**Results for crystals that contain arsenic: Young's modulus and longitudinal speed of sound**

This table holds Young's modulus and longitudinal speed of sound of 18 crystals that contain arsenic, each computed with PET-OMAD-S+D3(BJ) using UPET.

```
crystal              Young's modulus (GPa)  longitudinal speed of sound (km/s)
Al2B2AsP3 (Amm2)                     145.4                                7.64
Al4AsP3 (P-43m)                      103.4                                6.99
Al3AsPN (P3m1)                        99.1                                6.73
Al5As2P3 (R3m)                       101.6                                6.66
Al4As3P (Amm2)                        96.0                                6.03
Al2Ga3As2P3 (R3m)                    104.1                                5.72
GaB2Sb2As (Imm2)                     143.4                                5.29
AlGa2As3 (I-4m2)                      94.4                                4.94
Ga5As4P (R3m)                         99.4                                4.88
Al2GaSbAs2 (I-4m2)                    82.8                                4.85
Ga2In3AsP4 (Imm2)                     85.3                                4.85
Li2BiAsO6 (R3)                       100.0                                4.66
AlGaInAs3 (Cm)                        79.8                                4.59
AlGaIn3As5 (Cm)                       72.7                                4.31
GaInAs2 (Pmn2_1)                      75.7                                4.24
AlGa3BiAs3 (Amm2)                     74.9                                4.14
In6SbAs3P2 (P31m)                     65.2                                4.07
Mg4AsBr3Cl2 (P-62m)                   27.4                                3.92
```

The longitudinal speed of sound spans 3.92 km/s (Mg4AsBr3Cl2) to 7.64 km/s (Al2B2AsP3). Where the longitudinal speed of sound is higher, the Young's modulus is higher in most cases. Not every pair follows this. For Al3AsPN the longitudinal speed of sound is 6.73 km/s, for GaB2Sb2As it is 5.29 km/s, yet the Young's modulus of Al3AsPN, at 99.1 GPa, is lower than the 143.4 GPa of GaB2Sb2As. The 9 crystals that contain phosphorus have a mean longitudinal speed of sound of 5.95 km/s. The others average 4.55 km/s.